In this example, 13 crystals that contain cadmium are compared. Their volumes per atom were calculated with SevenNet-l3i5+D3(BJ), using SevenNet. The mean atomic mass is not calculated in the same way as the other columns. It is obtained from the formula alone.

| crystal | mean atomic mass (u) | volume per atom (Å³) |
|---|---|---|
| CdH6C2 (P2_1/c) | 16 | 10.80 |
| MgZn3CdO5 (R3m) | 41 | 12.91 |
| KCdF3 (cubic perovskite) | 42 | 17.49 |
| Zn3CdO4 (Amm2) | 47 | 13.20 |
| CdGeO3 (R-3c) | 47 | 10.61 |
| CdCl2 (P-4m2) | 61 | 28.42 |
| CdSnO2 (P2_1/m) | 66 | 16.65 |
| CdSnO2 (Cm) | 66 | 18.84 |
| CdS (P6_3mc) | 72 | 25.26 |
| Zn4CdSe5 (R3m) | 77 | 23.83 |
| Ga2CdSe4 (I-4) | 81 | 25.60 |
| Cd2AsCl (R3m) | 84 | 29.06 |
| BaCd2As2 (P-3m1) | 102 | 27.23 |

The smallest volume per atom in this set, 10.61 Å³, belongs to CdGeO3, and the largest volume per atom, 29.06 Å³, belongs to Cd2AsCl. In general, the volume per atom tends to be larger where the mean atomic mass is higher. This is a tendency, not a strict rule. An exception to this tendency is formed by Zn4CdSe5 and CdCl2. The mean atomic mass of Zn4CdSe5 is higher (77 u against 61 u), yet its volume per atom (23.83 Å³) is smaller than that of CdCl2 (28.42 Å³). The 5 crystals that contain oxygen have a mean volume per atom of 14.44 Å³. For the others, a mean of 23.46 Å³ is found.